**Calculated density of states near the Fermi level, maximum shift of a host atom and outward shift of the neighbours for ruthenium vacancies**

This entry records density of states near the Fermi level, maximum shift of a host atom and outward shift of the neighbours for 10 ruthenium vacancies. None of the values are measured: each comes from a PBEsol calculation in the unnamed plane-wave code.

\begin{tabular}{lrrrrr}
\hline
crystal & crystal structure & defect & DOS within 0.4 eV of the Fermi level (states/eV per atom) & max. shift of a host atom (Å) & mean outward shift of neighbours (Å) \\
\hline
AlRu & CsCl type & Ru vacancy, cell of 31 atoms & 0.71 & 0.01 & 0.0 \\
Ru & hcp & Ru vacancy, cell of 35 atoms & 0.83 & 0.02 & 0.0 \\
RhRu11 & Amm2 & Ru vacancy (site 8 of 8), cell of 35 atoms & 0.88 & 0.04 & 0.0 \\
RuMo & WC type & Ru vacancy, +1.2\% biaxial strain in the (0001) plane, cell of 35 atoms & 0.99 & 0.06 & 0.0 \\
RuW & WC type & Ru vacancy, cell of 35 atoms & 0.86 & 0.05 & 0.0 \\
HfRu & Cmmm & Ru vacancy, −2\% biaxial strain in the (110) plane, cell of 31 atoms & 0.31 & 0.06 & 0.0 \\
Ta4Ru3W & I4/mmm & Ru vacancy (14-fold site), cell of 31 atoms & 0.76 & 0.07 & 0.0 \\
RuB2 & Pmmn & Ru vacancy, cell of 23 atoms & 0.26 & 0.13 & -0.1 \\
RuSi & CsCl type & Ru vacancy, cell of 31 atoms & 0.21 & 0.11 & -0.1 \\
Ru2WN3 & P3m1 & Ru vacancy (site 1 of 4), cell of 47 atoms & 0.53 & 0.27 & -0.2 \\
\hline
\end{tabular}

Where the outward shift of the neighbours is larger, the density of states near the Fermi level is mostly higher as well, though not in every case. It does not hold for the Ru vacancy in RuB2 against the Ru vacancy in Ru2WN3: outward shift of the neighbours −0.1 Å against −0.2 Å, but density of states near the Fermi level 0.26 states/eV per atom against 0.53 states/eV per atom, so the density of states near the Fermi level of the Ru vacancy in RuB2 is lower. For density of states near the Fermi level, the extremes are the Ru vacancy in RuMo at 0.99 states/eV per atom and the Ru vacancy in RuSi at 0.21 states/eV per atom, the former being the highest and the latter the lowest in the set.